This brief records the distance to the site's neighbours and maximum gap near the Fermi level calculated for 10 point defects in crystals that contain beryllium. All values came from r2SCAN calculations run in the unnamed plane-wave code.

```
crystal      crystal structure                      defect  mean distance to neighbours (Å)  max. gap near the Fermi level (eV)
BeSiN2                  Pna2_1   B-doped, cell of 64 atoms                            1.621                               5.733
BeTe               zinc blende   P-doped, cell of 54 atoms                            2.160                               2.326
BeSe               zinc blende  Ge-doped, cell of 54 atoms                            2.310                               1.560
BeSnAs2                  I-42d  Si-doped, cell of 32 atoms                            2.409                               1.020
BeCdSn2As4               I-42m  Li-doped, cell of 40 atoms                            2.432                               0.260
BeS                zinc blende                    12.5% Br                            2.490                               2.318
BeCdSn2P4                  I-4  In-doped, cell of 32 atoms                            2.538                               1.114
Zn4BeTe2Se3               Imm2  Al-doped, cell of 30 atoms                            2.565                               1.626
BeCdHgSe3                 P3m1  Li-doped, cell of 24 atoms                            2.605                               0.734
BeCdGe2As4                 I-4  Bi-doped, cell of 40 atoms                            2.818                               0.203
```

Across the table, the distance to the site's neighbours ranged from 1.621 Å for B-doped BeSiN2 to 2.818 Å for Bi-doped BeCdGe2As4. The distance to the site's neighbours mostly fell as the maximum gap near the Fermi level rose across the table. Against this, Al-doped Zn4BeTe2Se3 had a larger maximum gap near the Fermi level than Si-doped BeSnAs2 (1.626 eV and 1.020 eV), while its distance to the site's neighbours was larger (2.565 Å and 2.409 Å). The 4 crystals that contain cadmium had a mean distance to the site's neighbours of 2.598 Å. The others had a mean of 2.259 Å.